Calculated work function and density of states near the Fermi level of sheets that contain niobium

For 7 sheets that contain niobium, I calculated the work function and density of states near the Fermi level with r2SCAN, using the unnamed code. The values are collected below. Before these calculations, the structures were relaxed with a different method, PBE+D3(BJ).

| crystal | form | work function (eV) | DOS within 0.2 eV of the Fermi level (states/eV per atom) |
|---|---|---|---|
| NbCoTe2 | single layer | 4.502 | 0.70 |
| NbWS4 | 2 layers | 6.109 | 0.44 |
| NbSeS | single layer | 5.915 | 0.70 |
| NbWMo2S8 | single layer | 5.976 | 0.29 |
| NbMoS4 | 3 layers | 6.247 | 0.45 |
| NbO2 | 3 layers | 7.221 | 0.75 |
| NbS2 | 5 layers | 5.489 | 0.55 |

I see no clear relation between the work function and the density of states near the Fermi level in this table. The highest density of states near the Fermi level in the table belongs to NbO2 (0.75 states/eV per atom), and the lowest to NbWMo2S8 (0.29 states/eV per atom).